Table of band gaps for crystals of space group Cm that contain arsenic

Calculated values only: band gaps of 17 crystals of space group Cm that contain arsenic, obtained with VASP 6.6.1 at the SCAN level. Relaxation of the structures was done separately, with PBEsol, before the runs listed here. The mean atomic mass is not a calculated result. It follows directly from the formula. Not all of these crystals are known to be makeable. The calculations do not tell, and some exist only on paper.

```
crystal         band gap (eV)  mean atomic mass (u)
Ta2NbAsO10              2.704                  49.3
Al4AsP3                 1.776                  34.5
AlGa3As2P2              1.563                  56.0
Al4SbAs3                1.291                  56.8
Al4In8SbAsP10           1.068                  63.9
GaIn4AsP4               0.801                  72.8
Al2In4As5P              0.775                  76.6
Al5In3Sb4As2P2          0.759                  73.6
Al2Ga3Sb4As             0.745                  82.5
Al2In4Sb2AsP3           0.488                  77.1
AlIn5As6                0.323                  87.6
GaIn4As5                0.000                  90.4
Ga2In4Sb2AsP3           0.000                  84.2
In4SbAs3                0.000                 100.7
GaSbAs2                 0.000                  85.3
Al2Ga5As6N              0.000                  61.9
WMo4As4P                0.000                  89.8
```

Sorting by band gap puts the crystals roughly, but not strictly, in order of falling mean atomic mass. Al2Ga3Sb4As and Al2Ga5As6N go against this: Al2Ga3Sb4As has the larger band gap (0.745 eV against 0.000 eV), yet its mean atomic mass is higher, 82.5 u against 61.9 u.